Computed density of states near the Fermi level and net spin moment per atom of crystals of space group C2/m

The table lists density of states near the Fermi level and net spin moment per atom for 6 crystals of space group C2/m, calculated at the PBEsol level with GPAW. The column of mean atomic mass follows directly from each formula.

| crystal | DOS within 0.2 eV of the Fermi level (states/eV per atom) | net moment per atom (μB) | mean atomic mass (u) |
|---|---|---|---|
| TiFe2BiO6 | 0.5 | 0.42 | 46 |
| MnCuB8 | 0.3 | 0.05 | 20 |
| TaFeSi2Pb2 | 0.6 | 0.36 | 118 |
| CoNi2Pt3 | 1.2 | 0.70 | 127 |
| FeCo2Se4 | 0.7 | 0.19 | 70 |
| Ta4Cr2N3 | 0.6 | 0.20 | 97 |

Among these crystals, CoNi2Pt3 shows the largest net spin moment per atom and MnCuB8 the smallest, with 0.70 μB and 0.05 μB. Crystals with a larger net spin moment per atom mostly have a higher mean atomic mass as well. Compared with Ta4Cr2N3, TiFe2BiO6 has a larger net spin moment per atom, 0.42 μB against 0.20 μB, but a lower mean atomic mass, 46 u against 97 u.